Calculations with r2SCAN, carried out in VASP, provide the volume per atom and density of the 6 crystals of space group Fd-3m listed below. It should be kept in mind that the mean atomic mass follows from the composition and was not calculated.

```
crystal   volume per atom (Å³)  density (g/cm³)  mean atomic mass (u)
Os2As2O7                11.213             8.65                  58.4
Cd2Os2O7                12.087             8.96                  65.2
Os2Sb2O7                11.960             9.29                  66.9
MgCd                    21.131             5.37                  68.4
Os2Bi2O7                12.693            10.83                  82.8
Ir                      15.398            20.73                 192.2
```

The volume per atom ranges from 11.213 Å³ for Os2As2O7 to 21.131 Å³ for MgCd. A tendency is apparent: where the volume per atom is larger, the mean atomic mass is usually higher as well. One exception is Cd2Os2O7, compared with Os2Sb2O7. Although the volume per atom of Cd2Os2O7 is larger (12.087 Å³ against 11.960 Å³), its mean atomic mass (65.2 u) is lower than that of Os2Sb2O7 (66.9 u). Going down the group for the one changing element, the volume per atom increases consistently: Os2As2O7 11.213 Å³, Os2Sb2O7 11.960 Å³, Os2Bi2O7 12.693 Å³.